For 9 antimony vacancies in crystals that contain selenium, the table lists defect formation energy, outward shift of the neighbours and maximum gap near the Fermi level as calculated at the rev-vdW-DF2 level in VASP.

\begin{tabular}{lrrrrr}
\hline
crystal & crystal structure & defect & defect formation energy (eV) & mean outward shift of neighbours (Å) & max. gap near the Fermi level (eV) \\
\hline
SnBiSbSe4 & R3m & Sb vacancy, cell of 27 atoms & 1.357 & 0.039 & 0.23 \\
Sb4Te2Se3S & Cm & Sb vacancy (site 3 of 4), cell of 29 atoms & 1.868 & 0.084 & 0.51 \\
BiSbTe2Se & R3m & Sb vacancy (site 1 of 2), cell of 29 atoms & 1.928 & -0.065 & 0.21 \\
Sb6Te7Se2 & C2/m & Sb vacancy (site 2 of 2), cell of 29 atoms & 1.659 & 0.010 & 0.20 \\
Sb2TeSe2 & R3m & Sb vacancy (next to 6 Se), cell of 34 atoms & 1.941 & 0.043 & 0.40 \\
BiSb3Te3Se3 & R3m & Sb vacancy (site 3 of 3), cell of 29 atoms & 2.236 & 0.117 & 0.29 \\
GeSb2Se4 & – & Sb vacancy (site 2 of 2), sheet, cell of 27 atoms & 1.517 & -0.060 & 0.53 \\
GeSb2Te2Se2 & R3m & Sb vacancy (next to 6 Se), cell of 27 atoms & 1.107 & 0.047 & 0.34 \\
Sb4Se3S3 & P2\_1/m & Sb vacancy (next to 3 S and 3 Se), cell of 39 atoms & 2.805 & 0.034 & 0.90 \\
\hline
\end{tabular}

The outward shift of the neighbours ranges from -0.065 Å for the Sb vacancy in BiSbTe2Se to 0.117 Å for the Sb vacancy in BiSb3Te3Se3. There is no evident tendency linking maximum gap near the Fermi level and outward shift of the neighbours among these entries. I treat the defects as neutral and give their energies for atoms exchanged with the pure elements.